## A table of lattice parameter a, density of states near the Fermi level and density for crystals of space group P422

The values in the table are the lattice parameter a, density of states near the Fermi level and density of 8 crystals of space group P422, each calculated with PBE in CP2K.

| crystal | a (Å) | DOS within 0.2 eV of the Fermi level (states/eV per atom) | density (g/cm³) |
|---|---|---|---|
| TaWTe8 | 6.6805 | 0.35 | 7.425 |
| HfWTe8 | 6.6631 | 0.31 | 7.353 |
| TaWSe8 | 6.0308 | 0.35 | 7.114 |
| ZrWTe8 | 6.6705 | 0.32 | 6.858 |
| TaWS8 | 5.5631 | 0.28 | 5.478 |
| TaNbS8 | 5.5508 | 0.25 | 4.631 |
| TaVS8 | 5.4659 | 0.32 | 4.452 |
| TaSnS8 | 5.5650 | 0.22 | 4.112 |

Among these crystals, TaWTe8 had the highest density, at 7.425 g/cm³, and TaSnS8 the lowest, at 4.112 g/cm³. Crystals with a larger lattice parameter a mostly had a higher density as well. One exception was TaSnS8 compared with TaNbS8. Its lattice parameter a was larger, at 5.5650 Å versus 5.5508 Å, but its density, at 4.112 g/cm³, was lower than the 4.631 g/cm³ of TaNbS8. For the 4 crystals that contain sulfur, the average density was 4.668 g/cm³. The remaining crystals averaged 7.188 g/cm³.